For 9 crystals that contain cobalt, I calculated the density of states near the Fermi level, maximum atomic spin moment and degree of spin polarisation near the Fermi level with LDA, using VASP. The values are collected below. Structural relaxation was carried out separately, with PBEsol, prior to these calculations.

| crystal | DOS within 0.2 eV of the Fermi level (states/eV per atom) | max. spin moment of an atom (μB) | degree of spin polarisation (%) |
|---|---|---|---|
| ThCo2As2 (P4/nmm) | 0.47 | 0.7 | 4 |
| Fe6CoGe (P4/mmm) | 0.95 | 2.3 | 19 |
| Fe3Co2Pt3 (P-4m2) | 1.14 | 2.6 | 25 |
| InCoAu2Sn2 (Immm) | 0.68 | 0.6 | 30 |
| AlCoCuIr (I-4m2) | 1.10 | 1.1 | 35 |
| Co2AgSn (Pmm2) | 1.32 | 1.1 | 58 |
| Co3Ag3Sn2 (R-3m) | 1.26 | 1.4 | 65 |
| CoNi3 (R-3m) | 1.28 | 1.6 | 73 |
| CoNi3 (I4/mmm) | 1.31 | 1.6 | 73 |

There is a general tendency for the degree of spin polarisation near the Fermi level to be higher in crystals whose density of states near the Fermi level is higher, with some departures. An exception is Co2AgSn: its density of states near the Fermi level (1.32 states/eV per atom) is higher than that of CoNi3 (R-3m) (1.28 states/eV per atom), yet its degree of spin polarisation near the Fermi level (58 %) is lower than that of CoNi3 (R-3m) (73 %). At the upper end of the density of states near the Fermi level values is Co2AgSn with 1.32 states/eV per atom. At the lower end is ThCo2As2 with 0.47 states/eV per atom.